The table lists mean nearest-neighbour distance, formation energy and density for 11 crystals that contain boron, calculated with PET-OMat-S in UPET. Only the mean atomic mass is not a calculated quantity, as it is set by the formula.

```
crystal	structure	mean nearest-neighbour distance (Å)	formation energy (eV/atom)	density (g/cm³)	mean atomic mass (u)
AlRe2B2	Cmmm	2.1291	-0.21	12.992	84.20
AlIn4B3Sb4As4	Imm2	2.3692	0.19	5.403	81.59
Pd2BC2	I4/mmm	1.7409	0.74	7.265	49.53
YAlBN3	P3m1	1.7972	-0.74	4.059	28.12
TbNi2B2C	I4/mmm	1.8604	-0.54	7.864	51.66
Ga2B3P2N3	Cm	1.7292	-0.34	4.382	27.58
HfTaB4	Immm	2.0219	-0.85	11.681	67.11
Fe2NiRuB2	Fmm2	2.1843	-0.16	8.402	48.85
GaBSb2	R3m	2.4032	0.29	5.633	81.01
RhB	NiAs type	2.1418	-0.37	9.217	56.86
CrFeB2	Pmc2_1	1.9645	-0.41	6.517	32.37
```

Crystals whose mean atomic mass is higher tend to have a larger mean nearest-neighbour distance as well. An exception: HfTaB4 has the higher mean atomic mass (67.11 u against 48.85 u for Fe2NiRuB2) but a smaller mean nearest-neighbour distance (2.0219 Å against 2.1843 Å).

AlRe2B2 is another exception: its mean atomic mass is higher than that of GaBSb2 (84.20 u against 81.01 u), yet its mean nearest-neighbour distance is smaller (2.1291 Å against 2.4032 Å). GaBSb2 shows the largest mean nearest-neighbour distance here (2.4032 Å), while Ga2B3P2N3 shows the smallest (1.7292 Å). The mean atomic mass of Pd2BC2 (49.53 u) is close to that of Fe2NiRuB2 (48.85 u), while the mean nearest-neighbour distances differ clearly (1.7409 Å and 2.1843 Å).